The outward shift of the neighbours and maximum shift of a host atom of 12 arsenic vacancies in crystals that contain arsenic were calculated with MACE-MPA-0+D3(BJ) in MACE, and the results are collected in the following table.

```json
[
  {"crystal": "Ga3As2P", "crystal structure": "P3m1", "defect": "As vacancy (site 1 of 2), cell of 23 atoms", "mean outward shift of neighbours (Å)": -0.433, "max. shift of a host atom (Å)": 0.61},
  {"crystal": "GaInAsP", "crystal structure": "Cm", "defect": "As vacancy (site 3 of 3), cell of 23 atoms", "mean outward shift of neighbours (Å)": -0.437, "max. shift of a host atom (Å)": 0.63},
  {"crystal": "Mg2AsI", "crystal structure": "P3m1", "defect": "As vacancy, cell of 35 atoms", "mean outward shift of neighbours (Å)": -0.127, "max. shift of a host atom (Å)": 0.47},
  {"crystal": "Ga5BAs6", "crystal structure": "P3m1", "defect": "As vacancy (site 4 of 6), cell of 47 atoms", "mean outward shift of neighbours (Å)": 1.018, "max. shift of a host atom (Å)": 1.23},
  {"crystal": "GaIn3As2P2", "crystal structure": "Pmm2", "defect": "As vacancy (next to 4 In), cell of 31 atoms", "mean outward shift of neighbours (Å)": -0.484, "max. shift of a host atom (Å)": 0.58},
  {"crystal": "Al3Ga2InAs6", "crystal structure": "Pm", "defect": "As vacancy (site 5 of 6), cell of 23 atoms", "mean outward shift of neighbours (Å)": -0.413, "max. shift of a host atom (Å)": 0.63},
  {"crystal": "AlInAs2", "crystal structure": "P-4m2", "defect": "As vacancy, +2.4% biaxial strain in the (001) plane, cell of 31 atoms", "mean outward shift of neighbours (Å)": -0.438, "max. shift of a host atom (Å)": 0.69},
  {"crystal": "B6As", "crystal structure": "R-3m", "defect": "As vacancy, cell of 55 atoms", "mean outward shift of neighbours (Å)": 0.048, "max. shift of a host atom (Å)": 0.12},
  {"crystal": "Al2InAs2P", "crystal structure": "Imm2", "defect": "As vacancy, cell of 29 atoms", "mean outward shift of neighbours (Å)": -0.357, "max. shift of a host atom (Å)": 0.78},
  {"crystal": "Al2GaAs3", "crystal structure": "P3m1", "defect": "As vacancy (next to 3 Al and 1 Ga), cell of 23 atoms", "mean outward shift of neighbours (Å)": -0.362, "max. shift of a host atom (Å)": 0.72},
  {"crystal": "AlGa5As6", "crystal structure": "C222", "defect": "As vacancy (next to 4 Ga), cell of 23 atoms", "mean outward shift of neighbours (Å)": -0.436, "max. shift of a host atom (Å)": 0.49},
  {"crystal": "Ga2BAs3", "crystal structure": "Imm2", "defect": "As vacancy (next to 1 B), cell of 29 atoms", "mean outward shift of neighbours (Å)": 0.531, "max. shift of a host atom (Å)": 0.59}
]
```

With 1.23 Å, the As vacancy in Ga5BAs6 has the largest maximum shift of a host atom of all entries, whereas the maximum shift of a host atom of the As vacancy in B6As, 0.12 Å, is the smallest. Outward shift of the neighbours and maximum shift of a host atom do not appear to be related in any clear way here.